### Calculated density and volume per atom of crystals that contain gold

The table lists the density and volume per atom of 9 crystals that contain gold, as calculated with PET-OMAD-S in UPET 0.3.1. The mean atomic mass column is obtained from the formula alone, not from the calculations.

```
crystal       structure  density (g/cm³)  volume per atom (Å³)  mean atomic mass (u)
AuRh             P4/mmm           16.453                  15.1                 149.9
Zn3Cu5Au4          P321           12.864                  14.0                 108.5
In2Cu2Au           P3m1           10.498                  17.5                 110.7
InAu2Sb3           P3m1            8.005                  30.2                 145.7
AuW           CsCl type           19.420                  16.3                 190.4
BeAu2            I4/mmm           15.982                  14.0                 134.3
Mg4AuAs3          P-6m2            4.985                  21.6                  64.9
AuPdSn8            P2/c            8.622                  24.1                 125.3
LiAuSb     half-Heusler            8.552                  21.1                 108.6
```

In general, the volume per atom is smaller where the density is higher. This does not hold for every pair. AuW has a higher density than Zn3Cu5Au4 (19.420 g/cm³ against 12.864 g/cm³), but a larger volume per atom (16.3 Å³ against 14.0 Å³). Why AuW is the denser of the two, despite having the larger volume per atom, is explained by its heavier atoms. Its mean atomic mass is 190.4 u, compared with 108.5 u for Zn3Cu5Au4. Density is mean atomic mass over volume per atom, so the mass difference decides the result.